# Computed volume per atom, density and formation energy for crystals that contain phosphorus

For 11 crystals that contain phosphorus, the table lists volume per atom, density and formation energy. These are calculated values, obtained with PBEsol in Quantum ESPRESSO 7.5. Unlike the other values, the mean atomic mass does not depend on the calculations, only on the formula.

```
crystal	volume per atom (Å³)	mean atomic mass (u)	density (g/cm³)	formation energy (eV/atom)
Al2GaSb3As4P2 (Cm)	23.6	70.9	5.0	-0.10
Ga2SbP (P-4m2)	24.1	73.0	5.0	-0.19
Al3BAs2P2 (Pmm2)	19.2	37.9	3.3	-0.26
CsV2P2 (I4/mmm)	22.1	59.3	4.5	-0.54
La4MgP4O (P-43m)	23.8	72.0	5.0	-1.54
Zn2PHO5 (P-1)	10.8	27.0	4.2	-1.81
In4As3P (P-4m2)	27.5	89.4	5.4	-0.19
Hf4P4C (I4/mmm)	23.3	94.4	6.7	-0.49
W3PN2 (R32)	11.7	101.8	14.4	-0.10
Ru8Ge2BP (I4mm)	13.4	83.0	10.3	0.02
GaIn3P4 (Cm)	23.9	67.3	4.7	-0.24
```

In4As3P has the largest volume per atom in the table, at 27.5 Å³, and Zn2PHO5 the smallest, at 10.8 Å³. As far as this table goes, knowing the mean atomic mass of a crystal tells you little about its volume per atom.